A table of computed density, maximum zone-centre phonon frequency without LO shift and elastic constant C12 for crystals that contain carbon

This table gives computed density, maximum zone-centre phonon frequency without LO shift and elastic constant C12 for 14 crystals that contain carbon. The calculations used MACE-MPA-0 as implemented in MACE.

| crystal | structure | density (g/cm³) | max. phonon at Γ, no LO shift (cm⁻¹) | C12 (GPa) |
|---|---|---|---|---|
| YB5C | P4mm | 3.8 | 1332.19 | 66.3 |
| CaZrB4C4 | P4/m | 3.9 | 1340.31 | 288.8 |
| ZrVC2 | R3m | 5.0 | 635.23 | 152.7 |
| Si6GePb2C7 | P3m1 | 5.6 | 835.52 | 68.4 |
| TiNb3SiC3 | P3m1 | 6.5 | 641.28 | 150.9 |
| TiNb2CN2 | I4mm | 7.1 | 614.85 | 277.6 |
| In2CN | R-3m | 7.8 | 440.52 | 75.9 |
| VWC2 | P-4m2 | 9.1 | 605.95 | 164.2 |
| Zr2WC3 | I4/mmm | 9.2 | 646.52 | 215.2 |
| Ta4Al3C6 | P6_3/mmc | 10.0 | 874.11 | 199.3 |
| HfNbC2 | P4/mmm | 10.2 | 589.15 | 212.7 |
| TaW2Mo3C6 | P3m1 | 12.0 | 618.35 | 257.4 |
| TaWSiC | R3m | 12.6 | 444.36 | 107.8 |
| Hf3Ta5C8 | R-3m | 13.8 | 699.54 | 188.7 |

- No systematic dependence of the density on the elastic constant C12 appears in these data.
- For the 3 crystals that contain silicon, the elastic constant C12 averages 109.0 GPa. For the others, it averages 190.8 GPa.
- At 288.8 GPa, CaZrB4C4 shows the highest elastic constant C12 of the set. YB5C shows the lowest, with 66.3 GPa.